### A table of mean nearest-neighbour distance and density for crystals that contain carbon

Here, 14 crystals that contain carbon are listed with their mean nearest-neighbour distance and density. Each value was computed with PET-OMAD-S in UPET.

| crystal | structure | mean nearest-neighbour distance (Å) | density (g/cm³) |
|---|---|---|---|
| ZnAl3C3 | R3m | 1.9911 | 3.7 |
| SiC | P-3m1 | 1.8129 | 3.1 |
| Zn4PC4N7 | P1 | 1.4422 | 3.2 |
| SrAl2C2 | P-3m1 | 2.2321 | 3.9 |
| TaWSi2C4 | I-4 | 1.9377 | 8.2 |
| ZrNb2C3 | P-3m1 | 2.2471 | 7.5 |
| Hf4SiC | Imma | 2.3293 | 11.2 |
| In2CN | R-3m | 2.3524 | 8.1 |
| Hf2Nb3CN4 | Immm | 2.1941 | 10.6 |
| SiSn3C6 | R3m | 1.8699 | 5.8 |
| Si2CN4 | Aea2 | 1.4958 | 2.2 |
| NbWCN | P3m1 | 2.1774 | 11.8 |
| Si5GeC2 | Pmm2 | 2.0880 | 3.3 |
| SnC | wurtzite | 2.1773 | 6.8 |

Among these crystals, the density is highest for NbWCN, with 11.8 g/cm³. It is lowest for Si2CN4, with 2.2 g/cm³. When the density is higher, the mean nearest-neighbour distance is usually larger too. One exception can be seen when TaWSi2C4 is compared with SrAl2C2. TaWSi2C4 has the higher density, 8.2 g/cm³ against 3.9 g/cm³. But its mean nearest-neighbour distance is smaller, 1.9377 Å against 2.2321 Å.